Crystals of space group P6_3/mmc: minimum optical phonon frequency, mean nearest-neighbour distance, maximum zone-centre phonon frequency without LO shift and formation energy

For 7 crystals of space group P6_3/mmc I computed the minimum optical phonon frequency, mean nearest-neighbour distance, maximum zone-centre phonon frequency without LO shift and formation energy with SevenNet-l3i5 in SevenNet, and the results are collected in the table below.

| crystal | min. optical phonon at Γ (cm⁻¹) | mean nearest-neighbour distance (Å) | max. phonon at Γ, no LO shift (cm⁻¹) | formation energy (eV/atom) |
|---|---|---|---|---|
| TiMoN2 | -156 | 2.1588 | 558.44 | -0.9529 |
| PdPtSi | -152 | 2.5490 | 348.90 | -0.4545 |
| Ta3Al3C5 | -141 | 2.0902 | 864.04 | -0.3598 |
| Fe2Pd | -110 | 2.5057 | 260.55 | 0.0563 |
| Zn4AlInO7 | 27 | 1.9816 | 628.19 | -1.7632 |
| Al5Ni2 | 80 | 2.4130 | 430.62 | -0.4534 |
| Ti3Ga | 108 | 2.8132 | 254.04 | -0.3633 |

Ti3Ga has the largest mean nearest-neighbour distance in the table at 2.8132 Å, while Zn4AlInO7 has the smallest at 1.9816 Å. As a rough rule in this table, the maximum zone-centre phonon frequency without LO shift is lower for crystals whose mean nearest-neighbour distance is larger, although not every pair follows it. One pair that goes against the trend is PdPtSi and Fe2Pd. The mean nearest-neighbour distance is 2.5490 Å for PdPtSi and 2.5057 Å for Fe2Pd, while the maximum zone-centre phonon frequency without LO shift is 348.90 cm⁻¹ and 260.55 cm⁻¹, so the maximum zone-centre phonon frequency without LO shift of PdPtSi is higher despite its larger mean nearest-neighbour distance. Keep in mind that a negative value in this phonon table is really an imaginary frequency. An imaginary frequency indicates that the structure is unstable in this form.